**Crystals that contain hafnium, computed minimum optical phonon frequency, band gap, maximum zone-centre phonon frequency without LO shift and mean nearest-neighbour distance**

The following table contains the minimum optical phonon frequency, band gap, maximum zone-centre phonon frequency without LO shift and mean nearest-neighbour distance of 10 crystals that contain hafnium. All values are calculated, using r2SCAN in the unnamed code.

```
crystal        structure  min. optical phonon at Γ (cm⁻¹)  band gap (eV)  max. phonon at Γ, no LO shift (cm⁻¹)  mean nearest-neighbour distance (Å)
HfMoSi              P3m1                           125.02           0.00                                428.90                                2.526
HfGeSe4           I4_1/a                            56.00           0.00                                252.87                                2.479
ZrHfS4             P-4m2                           -77.74           1.19                                386.53                                2.530
HfAlCu2             P4mm                           124.06           0.00                                296.33                                2.585
HfCuN2              P3m1                            79.76           0.00                                655.28                                2.012
Ca2HfTiO6         P4/mmm                          -189.48           2.13                                840.99                                2.107
BaSrHfPbO6         F-43m                          -149.46           3.07                                787.01                                2.249
HfTi2TaN4          I-4m2                           136.27           0.00                                583.29                                2.158
ZrHfC2              R-3m                           156.56           0.00                                688.66                                2.332
Hf2Ni       antifluorite                           149.98           0.00                                178.80                                2.676
```

- The highest minimum optical phonon frequency in the table belongs to ZrHfC2, at 156.56 cm⁻¹. The lowest belongs to Ca2HfTiO6, at -189.48 cm⁻¹.
- A larger band gap generally goes together with a lower minimum optical phonon frequency in this table.
- BaSrHfPbO6 and Ca2HfTiO6 run against this tendency. BaSrHfPbO6 has the larger band gap of the two (3.07 eV against 2.13 eV), yet its minimum optical phonon frequency is higher (-149.46 cm⁻¹ against -189.48 cm⁻¹).

In the table of phonon frequencies, a negative entry stands for an imaginary frequency, and any such entry means the structure is not stable as given.